### Calculated change in volume per atom and distance to the site's neighbours for point defects in crystals that contain sulfur

Below, change in volume per atom and distance to the site's neighbours for 12 point defects in crystals that contain sulfur. All of it was calculated in VASP 6.6.1 at the r2SCAN+D3(BJ) level.

```
crystal      crystal structure                      defect  change in volume (%)  mean distance to neighbours (Å)
GaS                       R-3m                     12.5% C                  -4.6                            1.994
W4TeSe4S3                 P3m1  Bi-doped, cell of 36 atoms                   1.4                            2.875
ZrSnSe2S2                 P3m1                      25% Cl                  -0.5                            2.676
Pd3P2S8                  P-3m1  Sn-doped, cell of 26 atoms                   1.3                            2.423
Ga4Se3S                     Pm   I-doped, cell of 32 atoms                   1.3                            2.771
Hf2Se3S                   P3m1   V-doped, cell of 24 atoms                  -2.4                            2.517
Hf2Sn2Se5S3                 Pm  Cl-doped, cell of 24 atoms                   0.1                            2.742
SnS2                 CdI2 type  Bi-doped, cell of 27 atoms                   1.4                            2.702
Sb2AsS2                   C2/m   I-doped, cell of 30 atoms                   2.9                            2.918
Hf3Te3Se2S                P3m1                    8.33% Cl                  -1.0                            2.643
SnSeS                     P3m1  Cl-doped, cell of 36 atoms                   0.0                            2.764
Sb2S3                     C2/m  Mg-doped, cell of 30 atoms                  -4.0                            2.484
```

The change in volume per atom spans from GaS with 12.5% C, at -4.6 %, to I-doped Sb2AsS2, at 2.9 %. Crystals with a larger distance to the site's neighbours tend to have a larger change in volume per atom as well, though not in every case. ZrSnSe2S2 with 25% Cl breaks this: its distance to the site's neighbours is larger than that of Sn-doped Pd3P2S8, 2.676 Å against 2.423 Å, yet its change in volume per atom is smaller, -0.5 % against 1.3 %.